### Comparison of films with (010) faces by calculated ionisation energy, mean nearest-neighbour distance, band gap and surface energy

Calculations with r2SCAN+D4 in the unnamed plane-wave code were carried out for 9 films with (010) faces. The resulting ionisation energy, mean nearest-neighbour distance, band gap and surface energy are summarized in the table.

\begin{tabular}{lrrrrrr}
\hline
crystal & crystal structure & film & ionisation energy (eV) & mean nearest-neighbour distance (Å) & band gap (eV) & surface energy (J/m²) \\
\hline
CsCN(010) & Amm2 & 17.2 Å & 6.0 & 1.8648 & 4.733 & 0.186 \\
Li3Al2GaO6(010) & C2/m & 12.8 Å & 6.2 & 1.9043 & 4.159 & 2.386 \\
Mg2Zn3Te5(010) & R3m & 4.4 Å & 5.9 & 2.6113 & 3.164 & 0.341 \\
ZnBe3TeSe2S(010) & Cm & 7.6 Å & 6.4 & 2.1563 & 2.429 & 0.696 \\
SrZnO2(010) & Pnma & 6.6 Å & 5.0 & 2.0428 & 2.094 & 1.211 \\
AlGaIn2P4(010) & Cm & 10.1 Å & 5.6 & 2.3902 & 1.378 & 0.925 \\
AlGaAsP(010) & Cm & 17.7 Å & 5.6 & 2.3687 & 1.320 & 1.005 \\
Ga4CdBi4S(010) & R3m & 8.9 Å & 4.5 & 2.6190 & 0.735 & 0.439 \\
ZnCd3O4(010) & C2/m & 4.9 Å & 4.9 & 2.0271 & 0.241 & 1.493 \\
\hline
\end{tabular}

The highest ionisation energy in the table is found for ZnBe3TeSe2S(010) (6.4 eV), and the lowest ionisation energy for Ga4CdBi4S(010) (4.5 eV). A broad positive relation between band gap and ionisation energy is seen: the crystals with a larger band gap mostly show a higher ionisation energy. Counter to the trend, CsCN(010) shows an ionisation energy of 6.0 eV, which is lower than the 6.4 eV found for ZnBe3TeSe2S(010), even though CsCN(010) has the larger band gap (4.733 eV against 2.429 eV).